Calculations with PBE in the unnamed code give the Debye temperature and effective electron mass of the 16 crystals that contain beryllium listed below.

| crystal | elastic Debye temperature (K) | electron mass (mₑ) |
|---|---|---|
| ZnBe2Cd3Se5S (P3m1) | 238.4 | 0.123 |
| Zn3Be2Te3Se2 (R3m) | 266.0 | 0.133 |
| Be2CdHgS4 (P3m1) | 294.7 | 0.187 |
| ZnBe3Te2S2 (R3m) | 376.8 | 0.260 |
| BeSnP2 (I-42d) | 435.2 | 0.328 |
| Be3CdO4 (I-42m) | 656.2 | 0.371 |
| Be2AlGa3O8 (Pm) | 544.3 | 0.381 |
| BeAlGaO4 (P2_1/m) | 595.4 | 0.413 |
| ZnBe3Se3S (R3m) | 419.4 | 0.420 |
| BeAl2O4 (P2_1/m) | 729.5 | 0.435 |
| ZnBe3Se4 (P-43m) | 387.6 | 0.436 |
| Be2Al3GaO8 (Pm) | 656.0 | 0.438 |
| MgBe3O4 (I-42m) | 956.1 | 0.465 |
| CaBe3O4 (I-42m) | 693.3 | 0.479 |
| Be3CoO4 (I-42m) | 843.6 | 1.149 |
| Be3PbO4 (P-62c) | 508.8 | 1.577 |

The largest effective electron mass belongs to Be3PbO4 (1.577 mₑ), the smallest effective electron mass to ZnBe2Cd3Se5S (0.123 mₑ). Crystals with a higher Debye temperature mostly have a larger effective electron mass as well. BeAl2O4 and Be3PbO4 go against the tendency. With 729.5 K against 508.8 K, the Debye temperature of BeAl2O4 is higher, while its effective electron mass, 0.435 mₑ, is smaller than that of Be3PbO4, 1.577 mₑ. For the effective electron mass, the mean is 0.634 mₑ over the 9 crystals that contain oxygen and 0.270 mₑ over all others.